The following table covers 9 crystals of space group I4mm. The electronic permittivity, volume per atom and static permittivity given there were calculated in VASP with PBE+D3(BJ).

```
crystal,electronic relative permittivity,volume per atom (Å³),static relative permittivity
MgSnO2,4.265,17.03,9.2
MgSn2PbO4,6.272,18.08,14.3
Bi4BrCl3O4,6.295,19.26,41.7
YBiTeO2,11.214,19.36,47.6
Bi4Br3ClO4,6.580,20.41,41.1
Bi3SbBr4O4,6.857,20.67,55.3
MgSnS2,11.673,21.05,74.4
LaY3I4O4,4.948,23.93,13.5
La3YI4O4,4.983,25.15,13.7
```

- Crystals with a higher electronic permittivity tend, on the whole, to have a higher static permittivity as well.
- An exception can be seen in YBiTeO2, whose electronic permittivity (11.214) is higher than that of Bi3SbBr4O4 (6.857), while its static permittivity (47.6) is lower than that of Bi3SbBr4O4 (55.3).
- Averaged over the 4 crystals that contain bismuth, the static permittivity is 46.4. For the remaining crystals it is 25.0.
- Although the electronic permittivity of MgSn2PbO4 and that of Bi4BrCl3O4 are almost equal, at 6.272 and 6.295, their static permittivity differs clearly: 14.3 against 41.7.
- The highest static permittivity belongs to MgSnS2 (74.4), and the lowest static permittivity to MgSnO2 (9.2).